**Point defects in crystals that contain arsenic: maximum gap near the Fermi level and distance to the site's neighbours**

In this exercise we look at 19 point defects in crystals that contain arsenic. Their maximum gap near the Fermi level and distance to the site's neighbours were calculated with PBEsol, using the unnamed plane-wave code, and are listed in the table.

| crystal | crystal structure | defect | max. gap near the Fermi level (eV) | mean distance to neighbours (Å) |
|---|---|---|---|---|
| CsKAs2F12 | P-1 | 16.7% Si | 5.245 | 1.692 |
| Ba2ZnAsN | P2_1/m | Al-doped, cell of 40 atoms | 0.556 | 1.804 |
| Al2Ga2As3P | P-4m2 | N-doped, cell of 32 atoms | 0.375 | 2.005 |
| Ga7SbAs3P3 | Imm2 | Si-doped, cell of 28 atoms | 0.462 | 2.381 |
| AlAs | zinc blende | Re-doped, cell of 54 atoms | 0.582 | 2.396 |
| GaAs | Cmc2_1 | Si-doped, +1% biaxial strain in the (10-10) plane, cell of 32 atoms | 0.209 | 2.405 |
| Ga5As4P | Imm2 | Ge-doped, cell of 30 atoms | 0.526 | 2.412 |
| AlIn4As2P3 | R3m | 25% Zn | 0.307 | 2.437 |
| Cd2Si2As3P | C2 | Au-doped, cell of 32 atoms | 0.739 | 2.510 |
| Al3In3Sb5As | Pmm2 | Ga-doped, cell of 24 atoms | 0.361 | 2.586 |
| Al4As3P | Amm2 | Sn-doped, cell of 64 atoms | 1.190 | 2.591 |
| GaAl3As4 | Amm2 | Sn-doped, cell of 64 atoms | 0.878 | 2.619 |
| Cs4CdAsP | R3m | Bi-doped, cell of 28 atoms | 0.310 | 2.639 |
| Al4Ga3AsP6 | R3m | Pb-doped, cell of 42 atoms | 0.593 | 2.664 |
| Al2GaAs2P | Cm | 16.7% Te | 1.322 | 2.675 |
| Al3InAs3P | Pm | Pb-doped, cell of 32 atoms | 0.644 | 2.740 |
| Al3Sb2As | P3m1 | 12.5% Te | 0.204 | 2.753 |
| Al2In3As2P3 | R3m | 16.7% Te | 0.487 | 2.784 |
| Ba2MgAs2 | Cmc2_1 | Cs-doped, cell of 30 atoms | 0.910 | 3.474 |

Sorting by distance to the site's neighbours does not bring the maximum gap near the Fermi level into any recognisable order for this set. Looking at the maximum gap near the Fermi level column, the largest value belongs to CsKAs2F12 with 16.7% Si (5.245 eV) and the smallest to Al3Sb2As with 12.5% Te (0.204 eV).